Calculated densities of crystals of two elements

The following values are calculated, not measured: densities for 6 crystals of two elements, obtained with PBEsol in the unnamed plane-wave code. The mean atomic mass follows from the formula alone and was not calculated.

<table>
<tr><th>crystal</th><th>structure</th><th>mean atomic mass (u)</th><th>density (g/cm³)</th></tr>
<tr><td>Tl5Te3</td><td>I4/mcm</td><td>175.59</td><td>9.51</td></tr>
<tr><td>CdTe</td><td>zinc blende</td><td>120.00</td><td>5.83</td></tr>
<tr><td>Rb3Sb</td><td>P6_3/mmc</td><td>94.54</td><td>3.30</td></tr>
<tr><td>ZrO2</td><td>P2_1/c</td><td>41.07</td><td>5.87</td></tr>
<tr><td>Ti3O</td><td>P-31c</td><td>39.90</td><td>5.02</td></tr>
<tr><td>SiO2</td><td>P4_2/nmc</td><td>20.03</td><td>2.92</td></tr>
</table>

SiO2 shows the lowest density (2.92 g/cm³), and Tl5Te3 the highest (9.51 g/cm³). Crystals with a higher mean atomic mass tend to have a higher density as well, although the trend is not strict. Compare CdTe with ZrO2. The mean atomic mass is 120.00 u for CdTe and 41.07 u for ZrO2, so it is higher for CdTe, yet the density of CdTe, 5.83 g/cm³, is lower than the 5.87 g/cm³ of ZrO2.